Calculations with PBE in the unnamed code gave the density, band gap, mean nearest-neighbour distance and formation energy of 13 crystals of space group Amm2, which are listed here. PBE tends to overestimate volumes slightly. The densities are accordingly expected to be slightly too low. It is not clear from such calculations that all of these crystals can be made, and some of them are purely hypothetical.

\begin{tabular}{lrrrr}
\hline
crystal & density (g/cm³) & band gap (eV) & mean nearest-neighbour distance (Å) & formation energy (eV/atom) \\
\hline
Fe3CoAuPd & 10.924 & 0.0 & 2.57 & 0.0438 \\
ScNb2AlPb4O12 & 7.933 & 2.4 & 2.04 & -2.2026 \\
BaSrHf2O6 & 7.717 & 3.7 & 2.25 & -3.3089 \\
TiFe2SnH2 & 7.098 & 0.0 & 1.89 & 0.0829 \\
ZrTiFe2H2 & 6.663 & 0.0 & 1.88 & -0.1963 \\
Ge4SnPb3 & 6.564 & 0.0 & 2.74 & 0.1991 \\
ZrSiGe2O8 & 5.289 & 1.1 & 1.87 & -2.1427 \\
Sc6Al3GaN10 & 4.404 & 0.4 & 2.13 & -1.3708 \\
GaInP2 & 4.349 & 0.8 & 2.44 & -0.3167 \\
NaScZr2O6 & 4.032 & 3.2 & 2.04 & -2.9937 \\
ZrGa2WO8 & 4.021 & 3.3 & 1.82 & -2.1296 \\
Mg5Zn3 & 3.447 & 0.0 & 2.93 & -0.0424 \\
Ca2Ti2SO5 & 3.330 & 1.9 & 2.01 & -2.8714 \\
\hline
\end{tabular}

Although ZrSiGe2O8 and ZrGa2WO8 differ little in formation energy, with -2.1427 eV/atom and -2.1296 eV/atom, the band gap is 1.1 eV for ZrSiGe2O8 and 3.3 eV for ZrGa2WO8. Crystals with a higher formation energy tend to have a smaller band gap. The tendency does not hold for ZrGa2WO8 and Ca2Ti2SO5. The formation energy of ZrGa2WO8 is higher, -2.1296 eV/atom against -2.8714 eV/atom, but its band gap, 3.3 eV, is larger than that of Ca2Ti2SO5, 1.9 eV. For the 6 crystals that contain oxygen, the mean band gap is 2.6 eV. For the remaining crystals it is 0.2 eV.